## Crystals that contain oxygen and their elastic constant C12, density, elastic constant C13 and shear modulus

The calculations used SevenNet-l3i5 in SevenNet 0.13.0 and cover 9 crystals that contain oxygen. For each, the table gives the elastic constant C12, density, elastic constant C13 and shear modulus.

| crystal | structure | C12 (GPa) | density (g/cm³) | C13 (GPa) | shear modulus (GPa) |
|---|---|---|---|---|---|
| La2CoO4 | I4/mmm | 78.2 | 6.84 | 96 | 38.40 |
| AlNO4 | P3_221 | 47.9 | 2.71 | 51 | 37.01 |
| SrCaFe2O6 | P4/mmm | 83.5 | 4.79 | 82 | 61.37 |
| TiAl2GaO6 | R3 | 180.0 | 4.62 | 134 | 91.29 |
| CdCu2O3 | P3m1 | 115.0 | 5.91 | 84 | 11.42 |
| MnSnO3 | R32 | 127.9 | 5.87 | 97 | 47.84 |
| TiVO4 | P-42_1m | 180.9 | 4.29 | 185 | 80.48 |
| ScAuO2 | R-3m | 76.8 | 7.97 | 114 | 35.09 |
| ScFe2RuO6 | R3 | 156.8 | 5.19 | 134 | 46.51 |

There is a tendency for the elastic constant C12 to be higher where the elastic constant C13 is higher. ScAuO2 and CdCu2O3 run against this tendency. ScAuO2 has the higher elastic constant C13 of the two (114 GPa against 84 GPa), yet its elastic constant C12 is lower (76.8 GPa against 115.0 GPa). TiVO4 shows the highest elastic constant C13, 185 GPa. At the other end, AlNO4 has the lowest elastic constant C13, 51 GPa.